**Crystals of space group R3 that contain oxygen: band gap and formation energy**

Here we give the band gap and formation energy of 9 crystals of space group R3 that contain oxygen. The values come from LDA calculations in VASP. Unlike the other columns, the mean atomic mass follows directly from the formula.

```
crystal         mean atomic mass (u)  band gap (eV)  formation energy (eV/atom)
YSc3O6                          32.0           4.32                      -3.935
Lu2AlGaO6                       54.3           3.87                      -3.379
Y2AlInO6                        41.6           3.57                      -3.258
Na2Li2Ta3NbO12                  44.4           3.27                      -2.985
LiTi2BiO6                       40.8           2.55                      -2.816
Na2TaVO6                        37.4           1.81                      -2.754
LiTaNbAgO6                      48.5           1.94                      -2.607
HfTiPd2O6                       53.5           0.00                      -2.239
MgCdSn2O6                       47.0           1.83                      -2.121
```

As a rule, the band gap is smaller where the formation energy is higher. The rule does not always hold. Among the departures from this tendency is LiTaNbAgO6. Its formation energy of -2.607 eV/atom exceeds the -2.754 eV/atom of Na2TaVO6, whereas its band gap (1.94 eV) is larger than the 1.81 eV found for Na2TaVO6.